This table holds the calculated densities of states near the Fermi level of 16 crystals of four elements. The calculations were done in VASP 6.6.1 at the SCAN level. The crystal structures had been relaxed with r2SCAN before these calculations. No calculation is involved in the mean atomic mass. It is fixed by the formula.

| crystal | mean atomic mass (u) | DOS within 0.2 eV of the Fermi level (states/eV per atom) |
|---|---|---|
| TiMoCN (R3m) | 42.46 | 0.37 |
| Si3Ge2SnC2 (Amm2) | 46.53 | 0.21 |
| TiTa2VC4 (P4/mmm) | 63.59 | 0.39 |
| Ta2Nb2VN5 (P-6m2) | 66.87 | 0.07 |
| TiTaPb2O6 (P4/mmm) | 73.92 | 0.31 |
| Zr2Hf2CN3 (R-3m) | 74.18 | 0.28 |
| NbWCO (Pmma) | 76.19 | 0.48 |
| CsHgMoS4 (F-43m) | 79.67 | 0.58 |
| NiAgPt2Si4 (Pm) | 83.63 | 0.31 |
| CoPtSiGe (Pm) | 88.68 | 0.20 |
| In4Sb2PN (R3m) | 93.47 | 0.14 |
| Ta2W2CN3 (Imm2) | 97.95 | 0.24 |
| TaW3C2N2 (Cm) | 98.06 | 0.21 |
| HfTaSiC (R3m) | 99.88 | 0.60 |
| AlIn4Sb4As (R-3m) | 104.82 | 0.58 |
| CdAu2GeSe4 (Amm2) | 111.86 | 0.39 |

Knowing the density of states near the Fermi level of a crystal here does not tell you much about its mean atomic mass. The mean density of states near the Fermi level is 0.22 states/eV per atom for the 6 crystals that contain nitrogen and 0.40 states/eV per atom for all others.